### Table of lattice parameter a and density for crystals of space group I4/mcm that contain cobalt

This exercise uses calculated data for 6 crystals of space group I4/mcm that contain cobalt. The table gives lattice parameter a and density, obtained with EAM in LAMMPS 22 Jul 2025.

```
crystal,a (Å),density (g/cm³)
Co2Cu,5.6198,8.3
Co2Ni,5.5687,8.3
Co2Ag,5.7782,8.6
Co2Pd,5.6940,9.1
CoMo2,5.9059,9.7
Ta2Co,6.1712,14.8
```

There is a general trend between the lattice parameter a and the density. It is not strict, but a larger lattice parameter a mostly means a higher density. An exception to the trend: Co2Ag has a larger lattice parameter a than Co2Pd (5.7782 Å against 5.6940 Å), but a lower density (8.6 g/cm³ against 9.1 g/cm³). Look at the column for the lattice parameter a. Its largest entry, 6.1712 Å, is that of Ta2Co. Its smallest entry, 5.5687 Å, is that of Co2Ni.